Boron interstitials in crystals that contain nickel: maximum shift of a host atom and defect formation energy

Values of maximum shift of a host atom and defect formation energy for 8 boron interstitials in crystals that contain nickel. They were calculated in UPET 0.3.1 with PET-OMat-S.

```
crystal	crystal structure	defect	max. shift of a host atom (Å)	defect formation energy (eV)
NiH	rock salt	B interstitial, cell of 33 atoms	1.66	0.9
AlTlNi6N2	P4/mmm	B interstitial, cell of 41 atoms	1.32	1.1
CaMgNi4	F-43m	B interstitial, cell of 25 atoms	0.46	0.8
ThNi2	cubic Laves	B interstitial, cell of 25 atoms	0.38	0.6
TiNi	P2_1/m	B interstitial, −1.5% biaxial strain in the (010) plane, cell of 25 atoms	0.33	-0.1
NiCu9Pt2	Cmmm	B interstitial, cell of 25 atoms	0.17	0.4
NiCu	R-3m	B interstitial, cell of 33 atoms	0.16	0.5
Ti2Ni	antifluorite	B interstitial, cell of 25 atoms	0.16	-0.5
```

A higher defect formation energy mostly goes with a larger maximum shift of a host atom in this table. An example that breaks the trend is the B interstitial in NiCu, whose defect formation energy of 0.5 eV is higher than the -0.1 eV of the B interstitial in TiNi, but whose maximum shift of a host atom of 0.16 Å is smaller than the 0.33 Å of the B interstitial in TiNi. Neutral defects only. Atoms added or removed come from or go to the pure elements.